**Band gaps of crystals that contain selenium**

Using PW91 in GPAW, we calculated the band gaps of 8 crystals that contain selenium, and the results are listed below. For the record, PBE was used to relax the crystal structures before these values were calculated. The column for mean atomic mass is taken from the formula of each crystal, not from the calculations.

```
crystal     structure  band gap (eV)  mean atomic mass (u)
Zn4Se3S         P-43m          1.295                 66.31
GaInSe3          R-3c          0.000                 84.29
Al2Se3           C2/m          0.734                 58.18
Ge3SnSe2S2       Imm2          0.473                 69.83
Bi8Se3S          P3m1          0.000                161.73
GeBiSbSe4       I-4m2          0.000                102.75
KNbCu2Se4        Ama2          1.443                 71.87
Pd3BiSbSe2       C2/m          0.000                115.42
```

Crystals with a higher mean atomic mass tend to have a smaller band gap, though there are exceptions. Exceptions exist. For KNbCu2Se4, the mean atomic mass is 71.87 u and the band gap 1.443 eV, for Al2Se3 they are 58.18 u and 0.734 eV, so the mean atomic mass of KNbCu2Se4 is higher while its band gap is larger. On average, the band gap is 0.000 eV for the 3 crystals that contain bismuth, and 0.789 eV for the others.